# Electron affinity, ionisation energy and minimum direct gap across films with (10-10) faces that contain nitrogen

Below are 8 films with (10-10) faces that contain nitrogen. For each one, the table shows the electron affinity, ionisation energy and minimum direct gap that come out of our PBEsol calculations in VASP. The geometry comes from another method: we relax each crystal structure with PBE before computing anything else.

| crystal | crystal structure | film | electron affinity (eV) | ionisation energy (eV) | minimum direct gap (eV) |
|---|---|---|---|---|---|
| Sc2GaN3(10-10) | P-3m1 | 10.9 Å | 3.3 | 4.38 | 1.30 |
| ScAl2N3(10-10) | P-3m1 | 9.1 Å | 2.8 | 4.17 | 1.55 |
| AlN(10-10) | wurtzite | 5.4 Å | 3.2 | 5.72 | 2.62 |
| B6As2PN3(10-10) | P31m | 8.9 Å | 4.2 | 4.54 | 0.94 |
| GaN(10-10) | wurtzite | 11.2 Å | 4.3 | 5.75 | 1.47 |
| InN(10-10) | wurtzite | 15.5 Å | 5.1 | 5.22 | 0.16 |
| Sc2AlN3(10-10) | P-3m1 | 8.1 Å | 3.2 | 3.97 | 0.82 |
| BN(10-10) | wurtzite | 19.9 Å | 2.7 | 6.44 | 4.59 |

- Of all these crystals, BN(10-10) shows the smallest electron affinity at 2.7 eV, while InN(10-10) reaches 5.1 eV, the largest electron affinity here.
- If we compare any two crystals, the one with the larger minimum direct gap most often has the smaller electron affinity.
- Compare GaN(10-10) with Sc2AlN3(10-10). With 1.47 eV against 0.82 eV, GaN(10-10) has the larger minimum direct gap, yet its electron affinity of 4.3 eV comes out larger than the 3.2 eV we find for Sc2AlN3(10-10).
- The 3 crystals that contain aluminium have a mean electron affinity of 3.1 eV, and the others have one of 3.9 eV.